Table of gap between filled and empty levels and maximum atomic spin moment for point defects in crystals that contain germanium

The following table holds calculated values of the gap between filled and empty levels and maximum atomic spin moment for 7 point defects in crystals that contain germanium. The calculations were done with B3LYP in VASP 6.6.1. Before these calculations, the structures were relaxed with PBEsol.

```
crystal	crystal structure	defect	gap between filled and empty levels (eV)	max. spin moment of an atom (μB)
Ge3N4	I-43d	F interstitial, cell of 29 atoms	0.000	0.113
GeC3O8	C2	Ga-doped, cell of 24 atoms	0.000	0.221
SiGeO4	P-42_1m	Ge vacancy, cell of 23 atoms	0.319	0.515
Si2GeN4	Pm	Ge vacancy (site 1 of 2), cell of 27 atoms	0.551	0.794
GeC	R3m	Ge vacancy (site 4 of 5), cell of 29 atoms	1.106	0.475
GeO2	P3_221	Ge vacancy, cell of 26 atoms	2.816	0.860
HfGeO4	Pmn2_1	V-doped, cell of 24 atoms	2.977	0.958
```

The maximum atomic spin moment is largest for V-doped HfGeO4 (0.958 μB) and smallest for the F interstitial in Ge3N4 (0.113 μB). The gap between filled and empty levels and the maximum atomic spin moment broadly rise together: the crystals with a larger gap between filled and empty levels mostly have a larger maximum atomic spin moment. An exception is seen with the Ge vacancy in GeC and the Ge vacancy in SiGeO4: the Ge vacancy in GeC has the larger gap between filled and empty levels (1.106 eV against 0.319 eV), yet its maximum atomic spin moment (0.475 μB) is smaller than that of the Ge vacancy in SiGeO4 (0.515 μB).